For 9 crystals of three elements, PBEsol calculations in Quantum ESPRESSO 7.5 yield the Poisson's ratio, Young's modulus and density shown in the table.

```
crystal,Poisson's ratio,Young's modulus (GPa),density (g/cm³)
K4IF3 (Pm-3m),0.2653,27,2.5
MgCdTe2 (Cm),0.3574,33,4.8
TiInAg2 (Heusler),0.3953,76,9.0
Al3BiAs2 (Imm2),0.2693,84,4.8
CdCO3 (R-3c),0.3501,92,5.0
Ba3CdO4 (Pm-3m),0.3031,97,6.3
NiIr3Si8 (Pm-3m),0.3851,130,8.1
ZrSiO4 (I4_1/amd),0.3004,264,4.6
PtIrMo6 (Pm-3),0.3485,271,13.2
```

PtIrMo6 tops the table in density with 13.2 g/cm³. K4IF3 sits at the bottom with 2.5 g/cm³. In general, where the Poisson's ratio is higher, the density is higher too. One exception is MgCdTe2 compared with Ba3CdO4. Its Poisson's ratio is higher (0.3574 against 0.3031), while its density is lower (4.8 g/cm³ against 6.3 g/cm³). Similar Poisson's ratios, 0.3501 for CdCO3 and 0.3485 for PtIrMo6, go with distinct densities, 5.0 g/cm³ and 13.2 g/cm³.